The effective electron mass, formation energy, Debye temperature and minimum direct gap of crystals that contain gallium

The effective electron mass, formation energy, Debye temperature and minimum direct gap of 6 crystals that contain gallium were calculated with PBEsol by means of the unnamed code. The values are reported in the table below.

```
crystal     structure  electron mass (mₑ)  formation energy (eV/atom)  elastic Debye temperature (K)  minimum direct gap (eV)
ScGa3C3      P6_3/mmc                 0.5                       0.048                         674.48                      1.5
Zn2GaPN4          I-4                 0.3                      -0.540                         649.71                      2.9
Sc2AlGaN4         I-4                 1.7                      -1.290                         537.95                      2.8
Li3AlGa2O6         Cm                 0.3                      -2.087                         503.20                      1.2
Ga6SbAsP4        C222                 0.1                      -0.310                         370.80                      0.7
GaIn5P6          P3m1                 0.1                      -0.215                         306.57                      0.4
```

The Debye temperature tends to be higher where the minimum direct gap is larger. An exception is provided by Zn2GaPN4 and ScGa3C3. The minimum direct gap is larger for Zn2GaPN4, at 2.9 eV compared with 1.5 eV, yet the Debye temperature of Zn2GaPN4 is lower, at 649.71 K compared with 674.48 K. A mean Debye temperature of 442.36 K is obtained for the 3 crystals that contain phosphorus, as compared with 571.88 K for the others. Calculations of this kind do not show whether all of these crystals can be made, and some of them exist only on paper.